# Table of Young's modulus, elastic constant C33 and volume per atom: crystals of space group I-4m2

For this table we calculated the Young's modulus, elastic constant C33 and volume per atom of 11 crystals of space group I-4m2, using SevenNet-0 as implemented in SevenNet 0.13.0.

```json
[
  {"crystal": "HfMoCN", "Young's modulus (GPa)": 241.7, "C33 (GPa)": 484, "volume per atom (Å³)": 11.313},
  {"crystal": "HfSiGeSnO8", "Young's modulus (GPa)": 218.6, "C33 (GPa)": 435, "volume per atom (Å³)": 11.506},
  {"crystal": "CoNiCuRu", "Young's modulus (GPa)": 114.1, "C33 (GPa)": 222, "volume per atom (Å³)": 11.863},
  {"crystal": "Zn4CuO5", "Young's modulus (GPa)": 83.2, "C33 (GPa)": 144, "volume per atom (Å³)": 12.280},
  {"crystal": "ZrTi2NbO8", "Young's modulus (GPa)": 88.8, "C33 (GPa)": 288, "volume per atom (Å³)": 12.368},
  {"crystal": "LaGdAs2O8", "Young's modulus (GPa)": 105.6, "C33 (GPa)": 262, "volume per atom (Å³)": 14.737},
  {"crystal": "LuMnCoSi2", "Young's modulus (GPa)": 142.6, "C33 (GPa)": 202, "volume per atom (Å³)": 14.756},
  {"crystal": "ErMnCoSi2", "Young's modulus (GPa)": 138.1, "C33 (GPa)": 193, "volume per atom (Å³)": 15.009},
  {"crystal": "AlGa2P3", "Young's modulus (GPa)": 75.9, "C33 (GPa)": 102, "volume per atom (Å³)": 20.886},
  {"crystal": "Ga2CuPSe2", "Young's modulus (GPa)": 61.9, "C33 (GPa)": 95, "volume per atom (Å³)": 21.928},
  {"crystal": "GaIn4As2P3", "Young's modulus (GPa)": 68.4, "C33 (GPa)": 86, "volume per atom (Å³)": 26.438}
]
```

On the whole, elastic constant C33 and volume per atom move in opposite directions here: a higher elastic constant C33 usually comes with a smaller volume per atom. The trend does not hold for ZrTi2NbO8 and CoNiCuRu. ZrTi2NbO8 has a higher elastic constant C33 than CoNiCuRu (288 GPa and 222 GPa). Its volume per atom of 12.368 Å³ is still larger than the 11.863 Å³ of CoNiCuRu. Averaged over the 3 crystals that contain phosphorus, the elastic constant C33 is 94 GPa. For the remaining crystals it is 279 GPa. The highest elastic constant C33 in this set belongs to HfMoCN (484 GPa). The lowest belongs to GaIn4As2P3 (86 GPa). Keep in mind that these results say nothing about whether each crystal can be made. Some are known only from calculations.